The table below lists the maximum gap near the Fermi level and substitution energy of 19 molybdenum-doped crystals that contain oxygen, as calculated with PBEsol in VASP 6.6.1.

```
crystal,crystal structure,defect,max. gap near the Fermi level (eV),substitution energy (eV)
LaAlO3,R-3c,"Mo-doped, cell of 40 atoms",2.5,5.12
Li2TaSbO6,R3,"Mo-doped, cell of 40 atoms",2.3,3.90
LuScTa2O8,P2,"Mo-doped, cell of 24 atoms",2.4,3.86
YScTa2O8,P2,"Mo-doped, cell of 24 atoms",2.5,3.84
LiTa2AgO6,R3,"Mo-doped, cell of 40 atoms",1.2,3.74
YTaO4,C2/c,"Mo-doped, cell of 24 atoms",2.5,3.65
Ta2O5,Cmmm,"Mo-doped, cell of 28 atoms",1.5,3.60
TaNbO5,Pm,"Mo-doped, cell of 28 atoms",1.5,3.45
K2TaNbO6,P4/mmm,"Mo-doped, cell of 40 atoms",1.4,3.31
LaYNb2O8,C2,"Mo-doped, cell of 24 atoms",2.6,3.26
Sr3V2O8,R-3m,"Mo-doped, cell of 26 atoms",3.5,3.12
Li2NbAsO6,R3,"Mo-doped, cell of 40 atoms",2.2,2.80
KNbO3,P4mm,"Mo-doped, cell of 30 atoms",1.3,2.68
Li2ZrWO6,R3,"Mo-doped, cell of 40 atoms",2.8,0.95
GaInO3,R32,"Mo-doped, cell of 40 atoms",1.8,0.91
Ba2ZnWO6,Fm-3m,"Mo-doped, cell of 40 atoms",2.6,0.87
WO3,P4/nmm,"Mo-doped, −1% biaxial strain in the (001) plane, cell of 32 atoms",0.4,0.81
AgReO4,I4_1/a,"Mo-doped, cell of 24 atoms",1.7,-0.41
CdSb2O6,P-31m,"Mo-doped, cell of 27 atoms",1.8,-0.90
```

- The substitution energy is highest for Mo-doped LaAlO3, which reaches 5.12 eV, and lowest for Mo-doped CdSb2O6, which has −0.90 eV.
- In this table, the substitution energy and the maximum gap near the Fermi level show no clear relation to each other.
- The 3 crystals that contain tungsten have a mean substitution energy of 0.88 eV, the others one of 2.87 eV.

The defects are taken to be neutral, and their energies refer to atoms exchanged with the pure elements.